### Comparing electron affinity and band gap among films with (001) faces

For 8 films with (001) faces, we collect here the electron affinity and band gap as calculated with PBE using GPAW with local orbitals.

| crystal | crystal structure | film | electron affinity (eV) | band gap (eV) |
|---|---|---|---|---|
| AgBr(001) | rock salt | 5.8 Å | 4.5 | 1.28 |
| WPbO4(001) | I4_1/a | 6.1 Å | 3.8 | 3.50 |
| ZrO2(001) | P2_1/c | 5.3 Å | 3.3 | 3.70 |
| SiGeN2O(001) | P2_1 | 9.7 Å | 3.7 | 2.53 |
| TiGe2O6(001) | C2 | 5.9 Å | 4.8 | 2.79 |
| K3Ag2F5(001) | – | 14 Å, Ag at the surface | 4.5 | 1.64 |
| TiO2(001) | I4_1/amd | 12.1 Å | 4.9 | 1.29 |
| TaAlO4(001) | C2/m | 6.2 Å | 2.8 | 4.08 |

The band gap spans from 1.28 eV for AgBr(001) up to 4.08 eV for TaAlO4(001). Broadly, crystals with a larger electron affinity tend to have a smaller band gap. Not every crystal follows this pattern. Compare TiGe2O6(001) and AgBr(001), whose electron affinity values are 4.8 eV and 4.5 eV, respectively. Although the electron affinity of TiGe2O6(001) is larger, its band gap (2.79 eV) is larger than that of AgBr(001) (1.28 eV).